For 18 crystals of space group R32, the band gap and mean nearest-neighbour distance are given in the following table. The values were obtained from calculations with SCAN in VASP 6.6.1. No calculation is needed for the mean atomic mass, since it follows from the formula of each crystal.

| crystal | mean atomic mass (u) | band gap (eV) | mean nearest-neighbour distance (Å) |
|---|---|---|---|
| TaW2N3 | 98.44 | 0.0 | 2.1911 |
| RbZn2BO3F2 | 34.78 | 4.0 | 1.7670 |
| Al2Ru3Mo3 | 80.63 | 0.0 | 2.4822 |
| RbZn2BCl2O3 | 38.44 | 4.3 | 1.9062 |
| MgAl2SnO6 | 29.30 | 2.2 | 1.9023 |
| LaAl2InO6 | 40.37 | 2.4 | 1.9696 |
| Mg3Zn3Se4O2 | 51.41 | 0.0 | 2.2617 |
| SiO2 | 20.03 | 6.3 | 1.6111 |
| RbZn2BH2O3 | 30.78 | 4.7 | 1.6296 |
| Mo3P2C | 60.30 | 0.0 | 2.3437 |
| BaZrAl2O6 | 37.85 | 3.5 | 1.9922 |
| LaYAl2O6 | 37.78 | 5.1 | 1.9850 |
| ZrAl2PbO6 | 44.84 | 2.5 | 1.9660 |
| TaNb2N3 | 68.13 | 0.0 | 2.2270 |
| CaZrAl2O6 | 28.13 | 4.2 | 1.9298 |
| Zr2CdHgS6 | 68.78 | 1.1 | 2.4945 |
| SrZrAl2O6 | 32.88 | 4.0 | 1.9549 |
| TaMo2N3 | 69.15 | 0.0 | 2.1856 |

The largest mean nearest-neighbour distance in the table is found for Zr2CdHgS6 (2.4945 Å), and the smallest mean nearest-neighbour distance for SiO2 (1.6111 Å). In general, the mean nearest-neighbour distance tends to be larger where the mean atomic mass is higher. This is a tendency, not a strict rule. Not all crystals follow the trend, as TaW2N3 and Mo3P2C show. The mean atomic mass is higher for TaW2N3 (98.44 u versus 60.30 u), but the mean nearest-neighbour distance of TaW2N3, 2.1911 Å, is smaller than that of Mo3P2C, 2.3437 Å. The series CaZrAl2O6 1.9298 Å, SrZrAl2O6 1.9549 Å, BaZrAl2O6 1.9922 Å shows what happens when one element is moved down its group of the periodic table: the mean nearest-neighbour distance increases at every step.